The table below lists the calculated Fermi velocity, lattice parameter c and minimum optical phonon frequency of 10 crystals of the CdI2 type, obtained with PBE+D3(BJ) in the unnamed code.

| crystal | mean Fermi velocity (×10⁵ m/s) | c (Å) | min. optical phonon at Γ (cm⁻¹) |
|---|---|---|---|
| TaS2 | 5.5 | 5.796 | 226 |
| SiTe2 | 5.4 | 6.514 | 84 |
| NbSe2 | 5.1 | 6.123 | 151 |
| HfTe2 | 5.1 | 6.568 | 103 |
| NbS2 | 4.8 | 5.742 | 231 |
| TiTe2 | 4.5 | 6.382 | 102 |
| TiSe2 | 4.2 | 5.867 | 140 |
| VTe2 | 3.5 | 6.360 | 109 |
| VS2 | 3.4 | 5.614 | 257 |
| NbO2 | 2.4 | 4.693 | 230 |

At one end of the range sits VS2, with a minimum optical phonon frequency of 257 cm⁻¹. At the other end is SiTe2, with 84 cm⁻¹. Broadly, crystals with a higher minimum optical phonon frequency tend to have a smaller lattice parameter c. Still, there are departures from the trend, such as NbSe2 and TiSe2. Here NbSe2 has the higher minimum optical phonon frequency, at 151 cm⁻¹ against 140 cm⁻¹, while its lattice parameter c is larger, at 6.123 Å against 5.867 Å. For the series NbO2 230 cm⁻¹, NbS2 231 cm⁻¹, NbSe2 151 cm⁻¹, where only one element changes down a group, the minimum optical phonon frequency does not move consistently in either direction. The mean minimum optical phonon frequency is 238 cm⁻¹ among the 3 crystals that contain sulfur and 131 cm⁻¹ among the rest.